## Computed degree of spin polarisation near the Fermi level and lattice parameter a for a set of crystals of space group F-43m

For 9 crystals of space group F-43m, the degree of spin polarisation near the Fermi level and lattice parameter a are given in the following table. The values were obtained from calculations with PBE in the unnamed code.

```
crystal     degree of spin polarisation (%)  a (Å)
FeCoNi2                                  71  5.642
CoRe2Si                                  17  5.985
FeCoPd2                                  69  6.048
FeCoPt2                                  50  6.096
GdAgHgPt                                  1  6.970
GdMgHgPt                                  6  7.000
GdCdHgPt                                  2  7.042
BaLiTiH6                                100  7.902
BaSrTiRuO6                               81  7.969
```

- A clear link between degree of spin polarisation near the Fermi level and lattice parameter a is not apparent in this set of crystals.
- For the 3 crystals that contain gadolinium, the degree of spin polarisation near the Fermi level averages 3 %. The remaining crystals average 65 %.
- The degree of spin polarisation near the Fermi level ranges from 1 % for GdAgHgPt to 100 % for BaLiTiH6.

Calculations of this kind do not show whether all of these crystals can be made. Some of them exist only on paper.